Here are the calculated volume per atom and formation energy for 7 crystals of space group Pm-3n that contain gallium, obtained with SevenNet-l3i5 in SevenNet.

```
crystal,volume per atom (Å³),formation energy (eV/atom)
VGa3,15.881,0.019
GaW3,15.859,0.080
Nb3Ga,17.560,-0.173
GaMo3,15.411,-0.204
Cr3Ga,12.136,-0.114
Mn3Ga,11.733,-0.144
V3Ga,13.707,-0.173
```

The formation energy ranges from −0.204 eV/atom for GaMo3 to 0.080 eV/atom for GaW3. Across these crystals, the formation energy says little about the volume per atom.